Using VASP at the r2SCAN+D3(BJ) level, the maximum shift of a host atom and defect formation energy were worked out for 15 point defects in crystals that contain zirconium, as the table shows.

| crystal | crystal structure | defect | max. shift of a host atom (Å) | defect formation energy (eV) |
|---|---|---|---|---|
| Zr2HfS6 | P-3m1 | Zr-on-Hf antisite, cell of 36 atoms | 0.022 | 0.08 |
| ZrCl3 | P6_3/mcm | Cl interstitial, cell of 25 atoms | 0.895 | −0.91 |
| ZrHfTe2S2 | Pm | Zr vacancy, cell of 23 atoms | 0.188 | 5.61 |
| ZrTi2S6 | P-3m1 | S vacancy (site 1 of 3), cell of 35 atoms | 0.035 | 3.72 |
| ZrTaS4 | P2/m | Ta vacancy, cell of 23 atoms | 0.154 | 4.52 |
| ZrIN | R-3m | N vacancy, cell of 23 atoms | 0.079 | 3.54 |
| ZrHfS4 | P2/m | S interstitial, cell of 25 atoms | 1.092 | 1.35 |
| Zr2Se3S | Cm | Se-on-S antisite, cell of 36 atoms | 0.029 | 0.43 |
| ZrPtSe2S2 | P3m1 | Se-on-Pt antisite, cell of 24 atoms | 0.178 | 2.19 |
| Zr2Pt3Se7S3 | P3m1 | Pt vacancy (site 1 of 3), cell of 44 atoms | 0.238 | 4.45 |
| ZrHfSnSe6 | P3m1 | Sn vacancy, cell of 35 atoms | 0.087 | 4.91 |
| ZrWSeS3 | P3m1 | S-on-Se antisite, cell of 24 atoms | 0.124 | −0.37 |
| ZrHfTe2Se2 | P-3m1 | Zr-on-Hf antisite, cell of 24 atoms | 0.021 | −0.20 |
| Zr2HfSe3S3 | P3m1 | S vacancy (site 1 of 3), cell of 35 atoms | 0.078 | 4.76 |
| ZrHfSeS3 | P3m1 | S vacancy (site 2 of 3), cell of 23 atoms | 0.082 | 4.72 |

No crystal in the table exceeded the maximum shift of a host atom of the S interstitial in ZrHfS4, which came to 1.092 Å, and none fell below the 0.021 Å of the Zr-on-Hf antisite in ZrHfTe2Se2. The maximum shifts of a host atom did not follow the defect formation energies in any evident way. All defects were treated as neutral. Their energies assumed that atoms were exchanged with the pure elements.